This table lists the maximum zone-centre phonon frequency without LO shift and bulk modulus of 19 crystals of space group P4/mmm that contain nitrogen. All values were calculated with PET-OMat-S in UPET 0.3.1.

```
crystal    max. phonon at Γ, no LO shift (cm⁻¹)  bulk modulus (GPa)
Ta2Nb2CN3                                 562.4                 297
TiTaNb2N4                                 619.9                 292
Ti3NbN4                                   563.5                 274
ZrVN2                                     545.3                 240
W2SiN                                     500.3                 232
Zr2CN                                     521.3                 231
CeHfN2                                    449.1                 196
TiInN2                                    507.4                 191
GaInCo6N2                                 651.1                 187
InAlN2                                    620.0                 187
YSc7N8                                    616.3                 186
Lu5Y2GaN8                                 564.1                 163
LaAl7N8                                   883.3                 154
Ti2SnBrN3                                 496.6                 147
Mn6Co2CN                                  733.1                 111
Mg2Mn6CN                                  652.4                  97
GaInSbN                                   267.3                  71
Ca6AsPN2                                  489.4                  62
Na2CaIN                                   319.6                  32
```

In this table, knowing the maximum zone-centre phonon frequency without LO shift of a crystal tells you little about its bulk modulus. The two are not clearly linked. In this set, LaAl7N8 has the highest maximum zone-centre phonon frequency without LO shift: 883.3 cm⁻¹. GaInSbN lies at the other end, with 267.3 cm⁻¹. A similar maximum zone-centre phonon frequency without LO shift does not mean a similar bulk modulus. Ta2Nb2CN3 and Lu5Y2GaN8 show this. The maximum zone-centre phonon frequency without LO shift is 562.4 cm⁻¹ against 564.1 cm⁻¹, but the bulk modulus is 297 GPa against 163 GPa.

Keep in mind that not every crystal here has been made. Some exist only on paper, and the calculations cannot tell which.